## Crystals that contain oxygen: minimum direct gaps

For 16 crystals that contain oxygen I ran rSCAN calculations in GPAW 26.7.0. The table gives the resulting minimum direct gaps. The structures were relaxed beforehand with r2SCAN. The mean atomic mass column comes straight from the formula.

```
crystal	minimum direct gap (eV)	mean atomic mass (u)
AlCuMo2O8 (P2)	0.714	34.20
Ag2SnPbO4 (P-6m2)	0.750	75.71
SrGeO3 (cubic perovskite)	1.435	41.65
NaYCo4O8 (F-43m)	1.790	33.97
Ta3BiN4O4 (Cm)	1.814	72.65
NaGaO2 (P6_3/mmc)	1.992	31.18
ZrHfGe2O6 (P4mm)	2.164	51.10
SnO2 (fluorite)	2.210	50.24
CaTiAl2O6 (R32)	2.485	23.79
ZrTiPb2O6 (Amm2)	3.074	64.95
TaNbO5 (Pmc2_1)	3.167	50.55
Mg3ZnO4 (P-6m2)	3.326	25.29
BaHf2SnO6 (Pmm2)	3.626	70.90
LaLuYScO6 (R3)	4.393	54.37
HfO2 (P2_1/c)	4.658	70.16
NaClO4 (F-43m)	5.301	20.41
```

The minimum direct gap ranges from 0.714 eV for AlCuMo2O8 to 5.301 eV for NaClO4. There is no obvious link between the minimum direct gap and the mean atomic mass in these data. For NaYCo4O8 and Ta3BiN4O4 the minimum direct gap is almost equal (1.790 eV, 1.814 eV). Their mean atomic masses differ clearly, 33.97 u and 72.65 u.